Calculated values of mean nearest-neighbour distance and net spin moment per atom are given below for 11 crystals that contain phosphorus. All were obtained with PBEsol in VASP.

| crystal | mean nearest-neighbour distance (Å) | net moment per atom (μB) |
|---|---|---|
| VPO4 (Cmcm) | 1.6074 | 0.333 |
| Ni2P2O7 (P2_1/c) | 1.6226 | 0.364 |
| MnFeNi2P2 (Pmn2_1) | 2.1947 | 0.471 |
| MnFe2Co3P3 (Amm2) | 2.1980 | 0.790 |
| CrCoP (Pnma) | 2.2274 | 0.530 |
| Co6AsP (C2) | 2.2308 | 0.701 |
| CeFePO (P4/nmm) | 2.2423 | 0.103 |
| GaFe2P (P2_1) | 2.2427 | 0.496 |
| MnNiP2 (P-3m1) | 2.2900 | 0.402 |
| Li2FeP2Se6 (P312) | 2.3424 | 0.363 |
| Li2CeP2 (P4/nmm) | 2.4956 | 0.176 |

For the crystals listed, the net spin moment per atom shows no clear dependence on the mean nearest-neighbour distance. At the ends of the range of the net spin moment per atom stand MnFe2Co3P3 (0.790 μB) and CeFePO (0.103 μB).